The table below covers 6 crystals that contain oxygen. Its columns give the effective hole mass and net spin moment per atom. None of these values was measured. They come from r2SCAN calculations in VASP. The mean atomic mass is listed for comparison. It is worked out from the formula alone.

| crystal | structure | mean atomic mass (u) | hole mass (mₑ) | net moment per atom (μB) |
|---|---|---|---|---|
| LaMnAsO | P4/nmm | 71.2 | 0.5 | 0.00 |
| FeSbO3 | R3m | 45.1 | 1.4 | 0.00 |
| CuSi2SnO6 | C2/c | 33.4 | 1.5 | 0.10 |
| MnO2 | P4_2nm | 29.0 | 1.7 | 0.00 |
| RuGe3O8 | Immm | 37.2 | 2.0 | 0.17 |
| LaAl2RuO6 | R32 | 39.0 | 2.5 | 0.50 |

Compare the effective hole mass with the net spin moment per atom. On the whole, a larger effective hole mass comes with a larger net spin moment per atom. Compare MnO2 with CuSi2SnO6. The effective hole mass is 1.7 mₑ for MnO2 and 1.5 mₑ for CuSi2SnO6. By the tendency, you would expect the opposite of what we find: the net spin moment per atom of MnO2 is smaller, 0.00 μB against 0.10 μB. Of all crystals here, LaAl2RuO6 has the largest effective hole mass: 2.5 mₑ. LaMnAsO has the smallest effective hole mass: 0.5 mₑ.